Calculated elastic constant C11 and product of resistivity and mean free path for crystals of space group I4/mmm

The table below lists the elastic constant C11 and product of resistivity and mean free path of 18 crystals of space group I4/mmm, all calculated with r2SCAN in the unnamed code.

| crystal | C11 (GPa) | resistivity × mean free path (×10⁻¹⁶ Ω m²) |
|---|---|---|
| Ti2VCN2 | 605.61 | 8.44 |
| Ti2MoCN2 | 590.68 | 7.90 |
| HfTa2C3 | 584.48 | 9.23 |
| PtRhIr2 | 515.67 | 4.08 |
| Ti2MoN3 | 514.20 | 6.33 |
| HfTi2C3 | 500.08 | 28.75 |
| TiIr3 | 484.96 | 9.22 |
| TaW2 | 474.86 | 10.20 |
| WSi2 | 453.94 | 51.66 |
| TaMo2 | 452.29 | 9.30 |
| MoSi2 | 420.77 | 59.25 |
| ZrCo2Si2 | 346.20 | 12.82 |
| CuRuW2 | 342.08 | 9.97 |
| VSi2 | 258.39 | 11.40 |
| NiCu2Pt | 245.48 | 7.42 |
| Nb2CuRu | 224.48 | 8.27 |
| TiAl3 | 209.46 | 14.52 |
| Al3Ag | 167.28 | 6.75 |

The elastic constant C11 ranges from 167.28 GPa for Al3Ag up to 605.61 GPa for Ti2VCN2. I don't see any clear relation between the elastic constant C11 and the product of resistivity and mean free path in this table. Split the table by whether the crystals contain carbon: the 4 that do average 570.21 GPa in elastic constant C11, the others 365.00 GPa.